**Maximum shift of a host atom and outward shift of the neighbours of nitrogen vacancies**

For 9 nitrogen vacancies, maximum shift of a host atom and outward shift of the neighbours were calculated with PBE using CP2K and are tabulated below.

```
crystal     crystal structure                                                     defect  max. shift of a host atom (Å)  mean outward shift of neighbours (Å)
ScInPN                    R3m                                N vacancy, cell of 27 atoms                           0.55                                  0.16
Sc2AlGaN4              P4/mmm  N vacancy (next to 1 Al, 1 Ga and 4 Sc), cell of 31 atoms                           0.28                                  0.02
ScAl2InN4                P2/m  N vacancy (next to 3 Al, 1 In and 2 Sc), cell of 31 atoms                           0.32                                  0.06
Sc3Al4GaN8               R-3m        N vacancy (next to 3 Al and 3 Sc), cell of 31 atoms                           0.07                                  0.05
Si3N4                   I-43d                                N vacancy, cell of 27 atoms                           0.08                                 −0.06
Si2GeN4                  Imma        N vacancy (next to 2 Ge and 2 Si), cell of 27 atoms                           0.15                                  0.00
AlGaIn2N4                  Cm                  N vacancy (site 6 of 8), cell of 31 atoms                           0.41                                  0.06
GaInN2                   P3m1        N vacancy (next to 1 Ga and 3 In), cell of 35 atoms                           0.18                                 −0.07
Ge3N4                    P31c                  N vacancy (site 4 of 4), cell of 27 atoms                           0.08                                 −0.08
```

Of all entries, the N vacancy in ScInPN has the largest maximum shift of a host atom and the N vacancy in Sc3Al4GaN8 the smallest maximum shift of a host atom, at 0.55 Å and 0.07 Å. Maximum shift of a host atom and outward shift of the neighbours tend to rise together. Compared with the N vacancy in Sc3Al4GaN8, the N vacancy in GaInN2 has the larger maximum shift of a host atom (0.18 Å against 0.07 Å), yet its outward shift of the neighbours of −0.07 Å is smaller than the 0.05 Å of the N vacancy in Sc3Al4GaN8. Averaged over the 4 crystals that contain indium, the maximum shift of a host atom is 0.36 Å. Over the others it is 0.13 Å.